Calculated band gaps for crystals that contain tin

8 crystals that contain tin with their band gaps, calculated with MS2 in GPAW. Prior structure relaxation: PBEsol. Mean atomic mass follows from the formula, not from the calculations.

\begin{tabular}{lrr}
\hline
crystal & mean atomic mass (u) & band gap (eV) \\
\hline
VSnH (P-6m2) & 57 & 0.000 \\
NiAgPdSn (P3m1) & 98 & 0.000 \\
TiNiSn (half-Heusler) & 75 & 0.430 \\
TiSiSn2O8 (P-1) & 37 & 2.421 \\
GeSnO3 (cubic perovskite) & 48 & 1.891 \\
Ge5SnPb6 (P3m1) & 144 & 0.000 \\
SrZr2SnO6 (P4/mmm) & 48 & 3.019 \\
Ge7Sn (P3m1) & 78 & 0.000 \\
\hline
\end{tabular}

Averaged over the 3 crystals that contain oxygen, band gap is 2.444 eV. The remaining crystals average 0.086 eV. Crystals with a higher mean atomic mass mostly have a smaller band gap. TiNiSn and VSnH go against this. TiNiSn has the higher mean atomic mass (75 u against 57 u) but a larger band gap (0.430 eV against 0.000 eV).

The calculations leave open whether every crystal here can be made. Some are known only on paper.